Calculated volume per atom, density and formation energy for crystals of space group P4/mmm

Using GPAW and WC, the volume per atom, density and formation energy were calculated for 15 crystals of space group P4/mmm, as listed in the table below. The mean atomic mass needs no calculation, since the formula alone fixes it.

| crystal | volume per atom (Å³) | density (g/cm³) | formation energy (eV/atom) | mean atomic mass (u) |
|---|---|---|---|---|
| Ca2MgPN | 18.40 | 2.7 | -1.0050 | 29.89 |
| Ca2MgSbN | 20.32 | 3.9 | -1.0130 | 48.05 |
| CsZn4P3 | 20.70 | 4.9 | -0.3180 | 60.92 |
| YAlAs2 | 21.84 | 5.1 | -0.7496 | 66.43 |
| SrCdF4 | 14.40 | 5.3 | -3.0135 | 46.00 |
| ScGaN2 | 10.49 | 5.6 | -1.0327 | 35.67 |
| CuSnPF | 16.90 | 5.7 | -0.6531 | 58.06 |
| BaZrGa2O6 | 11.53 | 6.7 | -2.2604 | 46.40 |
| Ti2AlW | 15.81 | 8.1 | -0.2860 | 76.64 |
| CaPbBi2 | 29.62 | 9.3 | -0.4267 | 166.31 |
| BaPbBi2 | 32.60 | 9.7 | -0.5015 | 190.62 |
| TiTaC2 | 10.53 | 10.0 | -0.8535 | 63.21 |
| CoAg | 13.80 | 10.0 | 0.4664 | 83.40 |
| CuAg | 14.15 | 10.1 | 0.0882 | 85.71 |
| YPbBi2 | 28.73 | 10.3 | -0.4073 | 178.52 |

The mean atomic mass mostly rises along with the formation energy. It does not hold for Ti2AlW and BaPbBi2. Here the crystal with the higher formation energy, Ti2AlW (-0.2860 eV/atom against -0.5015 eV/atom), is also the one whose mean atomic mass is lower (76.64 u against 190.62 u). Of all the crystals listed, CoAg comes out with the highest formation energy (0.4664 eV/atom), while SrCdF4 has the lowest (-3.0135 eV/atom).